The values of volume per atom and effective hole mass shown here for 14 crystals that contain oxygen were obtained from calculations with PBE, run in the unnamed code. The mean atomic mass in the table comes from the formula of each crystal rather than from the calculations.

```json
[
  {"crystal": "BaZnSeO", "structure": "Pm", "mean atomic mass (u)": 74.42, "volume per atom (Å³)": 23.159, "hole mass (mₑ)": 0.6},
  {"crystal": "Na2Ta2S3O3", "structure": "R3", "mean atomic mass (u)": 55.21, "volume per atom (Å³)": 16.752, "hole mass (mₑ)": 0.8},
  {"crystal": "TaHO3", "structure": "R3c", "mean atomic mass (u)": 45.99, "volume per atom (Å³)": 9.146, "hole mass (mₑ)": 0.8},
  {"crystal": "ScAlO3", "structure": "C2/c", "mean atomic mass (u)": 23.99, "volume per atom (Å³)": 9.698, "hole mass (mₑ)": 0.9},
  {"crystal": "BaSrZrHfO6", "structure": "P2/m", "mean atomic mass (u)": 59.07, "volume per atom (Å³)": 14.611, "hole mass (mₑ)": 1.3},
  {"crystal": "Ti2Ge3SnO9", "structure": "P4/mmm", "mean atomic mass (u)": 38.42, "volume per atom (Å³)": 12.252, "hole mass (mₑ)": 1.4},
  {"crystal": "TiSiO4", "structure": "R3m", "mean atomic mass (u)": 23.32, "volume per atom (Å³)": 20.776, "hole mass (mₑ)": 1.5},
  {"crystal": "HfSi2SnO8", "structure": "Imm2", "mean atomic mass (u)": 40.11, "volume per atom (Å³)": 10.418, "hole mass (mₑ)": 1.7},
  {"crystal": "SrAg4SnO4", "structure": "C2", "mean atomic mass (u)": 70.18, "volume per atom (Å³)": 18.285, "hole mass (mₑ)": 1.7},
  {"crystal": "ScB3O6", "structure": "C2", "mean atomic mass (u)": 17.34, "volume per atom (Å³)": 11.913, "hole mass (mₑ)": 2.3},
  {"crystal": "Ta2O5", "structure": "Pmmn", "mean atomic mass (u)": 63.13, "volume per atom (Å³)": 14.139, "hole mass (mₑ)": 2.3},
  {"crystal": "FeAgC2O6", "structure": "R-3", "mean atomic mass (u)": 28.37, "volume per atom (Å³)": 11.280, "hole mass (mₑ)": 2.3},
  {"crystal": "HfWO5", "structure": "Pmm2", "mean atomic mass (u)": 63.19, "volume per atom (Å³)": 13.750, "hole mass (mₑ)": 2.4},
  {"crystal": "SrSnB2O6", "structure": "R-3", "mean atomic mass (u)": 32.39, "volume per atom (Å³)": 12.310, "hole mass (mₑ)": 2.8}
]
```

The mean atomic mass and the effective hole mass vary largely independently of one another across the table. Not every crystal in this set has necessarily been made, and some exist only on paper. Calculations of this kind cannot settle whether they can be.